### Elemental crystals: density of states near the Fermi level and Fermi velocity from calculations

Each row is one of 7 elemental crystals, and the columns give the density of states near the Fermi level and Fermi velocity. The numbers are calculated, using rSCAN as implemented in Quantum ESPRESSO 7.5. The crystal structures were relaxed beforehand with PBE, and these calculations start from those structures.

| crystal | structure | DOS within 0.2 eV of the Fermi level (states/eV per atom) | mean Fermi velocity (×10⁵ m/s) |
|---|---|---|---|
| Cu | fcc | 0.3 | 11.664 |
| Cu | hcp | 0.3 | 10.287 |
| Co | bcc | 0.9 | 4.956 |
| Nb | hcp | 1.3 | 4.802 |
| Ni | fcc | 1.4 | 3.188 |
| Sc | hcp | 1.9 | 2.368 |
| Pd | hcp | 2.3 | 2.240 |

If you scan the Fermi velocity column, the top value belongs to Cu (fcc) with 11.664 ×10⁵ m/s and the bottom value to Pd with 2.240 ×10⁵ m/s. If you sort by Fermi velocity, the density of states near the Fermi level tends to drop as you go along. It is a tendency, not a strict rule.